### Films with (110) faces, calculated density of states near the Fermi level and work function

For 8 films with (110) faces, the density of states near the Fermi level and work function were calculated at the LDA level in VASP. The results are tabulated below. The geometries used were taken from prior relaxations with PBE.

```
crystal       crystal structure    film  DOS within 0.2 eV of the Fermi level (states/eV per atom)  work function (eV)
Fe(110)                     bcc  22.0 Å                                                      1.111               5.120
LiAg2Ge(110)            Heusler   6.8 Å                                                      0.350               4.488
IrO2(110)                rutile  16.0 Å                                                      0.627               6.439
Al3Ag(110)                 P2/c  14.3 Å                                                      0.332               4.430
V2BC(110)                P4/mmm   4.2 Å                                                      0.620               4.887
CoTe2(110)                 Pa-3   6.7 Å                                                      0.896               4.955
Pd(110)                     fcc   8.4 Å                                                      2.469               5.189
TiC(110)              rock salt   6.1 Å                                                      0.249               4.006
```

IrO2(110) came out with the largest work function, 6.439 eV. At the other end, TiC(110) gave 4.006 eV. A larger work function mostly went together with a higher density of states near the Fermi level. Against the tendency, IrO2(110) shows a larger work function than Fe(110) (6.439 eV vs. 5.120 eV), while its density of states near the Fermi level is lower (0.627 states/eV per atom vs. 1.111 states/eV per atom).